**A comparison of volume per atom, effective hole mass and minimum direct gap across crystals of space group R3m**

The volume per atom, effective hole mass and minimum direct gap shown below were computed for 10 crystals of space group R3m using LDA in CP2K.

```json
[
  {"crystal": "ScAlO3", "volume per atom (Å³)": 10.740, "hole mass (mₑ)": 1.046, "minimum direct gap (eV)": 3.056},
  {"crystal": "InGaZnO4", "volume per atom (Å³)": 11.482, "hole mass (mₑ)": 1.003, "minimum direct gap (eV)": 1.161},
  {"crystal": "MgGeN2", "volume per atom (Å³)": 11.686, "hole mass (mₑ)": 0.448, "minimum direct gap (eV)": 0.395},
  {"crystal": "ScInN2", "volume per atom (Å³)": 14.511, "hole mass (mₑ)": 0.927, "minimum direct gap (eV)": 1.459},
  {"crystal": "MgZn4CdS6", "volume per atom (Å³)": 20.156, "hole mass (mₑ)": 0.523, "minimum direct gap (eV)": 1.522},
  {"crystal": "Zn3CdHgS5", "volume per atom (Å³)": 20.895, "hole mass (mₑ)": 0.348, "minimum direct gap (eV)": 0.596},
  {"crystal": "Al5Sb4As", "volume per atom (Å³)": 27.144, "hole mass (mₑ)": 0.200, "minimum direct gap (eV)": 0.538},
  {"crystal": "MgPbSe2", "volume per atom (Å³)": 27.665, "hole mass (mₑ)": 0.774, "minimum direct gap (eV)": 1.707},
  {"crystal": "Mg5Te4S", "volume per atom (Å³)": 30.757, "hole mass (mₑ)": 0.419, "minimum direct gap (eV)": 1.611},
  {"crystal": "MgCdTe2", "volume per atom (Å³)": 33.327, "hole mass (mₑ)": 0.236, "minimum direct gap (eV)": 1.258}
]
```

The effective hole mass ranges from 0.200 mₑ for Al5Sb4As to 1.046 mₑ for ScAlO3. In most cases, a crystal with a larger effective hole mass than another has a smaller volume per atom. Not every pair follows this pattern. Although MgPbSe2 has a larger effective hole mass than MgGeN2, 0.774 mₑ versus 0.448 mₑ, its volume per atom of 27.665 Å³ is larger than that of MgGeN2, which is 11.686 Å³.

Because LDA usually gives slightly smaller volumes than measured, the densities obtained with it are slightly too high.